Minimum direct gaps of crystals of space group C2/m from calculation

The following table gives calculated values of minimum direct gaps for 10 crystals of space group C2/m. The calculations were carried out in VASP at the mBJ level. The structures used here were not relaxed in the present calculations but had previously been relaxed with r2SCAN. Unlike the other columns, the mean atomic mass was not calculated but derived from the formula of each crystal.

```
crystal    mean atomic mass (u)  minimum direct gap (eV)
Y3Al4N7                      34                    2.608
Ti3SnO8                      33                    2.861
ScAlCu2O4                    33                    2.217
Y3Ga4N7                      46                    2.702
LuGaO3                       59                    5.225
TaAlO4                       45                    5.662
Y3In4N7                      59                    2.307
Si3Sn2                       64                    0.869
Sc2AlN3                      26                    1.462
Hf3SnO8                      65                    4.450
```

At the upper end of the minimum direct gap values stands TaAlO4 with 5.662 eV, and at the lower end stands Si3Sn2 with 0.869 eV. The values of minimum direct gap give no useful indication of the mean atomic mass within this set of crystals. In Y3Al4N7 2.608 eV, Y3Ga4N7 2.702 eV, Y3In4N7 2.307 eV, where only one element changes from one member of its group to the next, the minimum direct gap does not vary monotonically. Splitting the table into the 5 crystals that contain oxygen and the rest, we obtain mean minimum direct gap values of 4.083 eV and 1.990 eV, respectively.